# Values of band gaps for a set of crystals of space group P2_1

For 16 crystals of space group P2_1, I calculated the band gaps with PBE0@PBE in GPAW, and the results are in the table below. Relaxation of the structures was done earlier, with PBEsol. Only the mean atomic mass is not a result of the calculations, since it follows from the formula.

| crystal | mean atomic mass (u) | band gap (eV) |
|---|---|---|
| Li2H2SO5 | 12.8 | 8.462 |
| Li2H2SeO5 | 17.5 | 7.104 |
| AlNO4 | 17.5 | 8.312 |
| AlPO4 | 20.3 | 8.115 |
| CaLiGeHO4 | 23.1 | 6.560 |
| CaLiSnHO4 | 28.8 | 5.116 |
| SiGeN2O | 28.9 | 5.968 |
| YNbO4 | 41.0 | 5.287 |
| Na5InSe2S2 | 45.2 | 3.368 |
| Cd3Se3O10 | 45.9 | 5.665 |
| LuNbO4 | 55.3 | 5.558 |
| ZrHfO4 | 55.6 | 6.416 |
| YTaO4 | 55.6 | 5.714 |
| ZrHf3O8 | 62.9 | 6.477 |
| SiGe5 | 65.2 | 1.657 |
| GaAsP2Se6 | 68.0 | 1.621 |

Li2H2SO5 has the largest band gap in the table, at 8.462 eV, and GaAsP2Se6 the smallest, at 1.621 eV. Crystals with a higher mean atomic mass mostly have a smaller band gap, though not in every case. Against this, ZrHf3O8 has a higher mean atomic mass than CaLiSnHO4 (62.9 u against 28.8 u), while its band gap is larger: 6.477 eV against 5.116 eV. ZrHfO4 and YNbO4 are another exception: ZrHfO4 has the higher mean atomic mass (55.6 u against 41.0 u), yet its band gap is larger than that of YNbO4 (6.416 eV against 5.287 eV). Averaged over the 13 crystals that contain oxygen, the band gap comes to 6.520 eV. For the rest it is 2.215 eV.